Films that contain tin and their mean nearest-neighbour distance and surface energy

So what's in the table: 8 films that contain tin, with mean nearest-neighbour distance and surface energy for each, worked out using PET-MAD-S 1.6 in UPET 0.3.1.

\begin{tabular}{lrrrr}
\hline
crystal & crystal structure & film & mean nearest-neighbour distance (Å) & surface energy (J/m²) \\
\hline
Sc2SnO5(001) & Cmcm & 10.4 Å & 1.9906 & 1.5 \\
Pd3Sn(111) & Cu3Au type & 9.3 Å & 2.7826 & 1.3 \\
CdAuSn2(10-10) & P-3m1 & 7.8 Å & 2.7847 & 0.6 \\
Mg6SiSn2(001) & Immm & 14.0 Å & 2.7964 & 0.8 \\
HfSn(001) & P2\_13 & 11.2 Å & 2.9346 & 1.4 \\
SnSb(100) & P4/mmm & 9.3 Å & 2.9964 & 0.4 \\
Cs2SnI6(111) & Fm-3m & 13.3 Å & 3.1406 & 0.1 \\
YSn3(111) & Cu3Au type & 8.0 Å & 3.2388 & 0.5 \\
\hline
\end{tabular}

Of all the crystals listed, Sc2SnO5(001) comes out with the highest surface energy, 1.5 J/m², while Cs2SnI6(111) has the lowest, 0.1 J/m². Crystals with a higher surface energy mostly have a smaller mean nearest-neighbour distance. One exception is HfSn(001) against CdAuSn2(10-10): HfSn(001) has the higher surface energy (1.4 J/m² versus 0.6 J/m²), but its mean nearest-neighbour distance is larger, 2.9346 Å versus 2.7847 Å.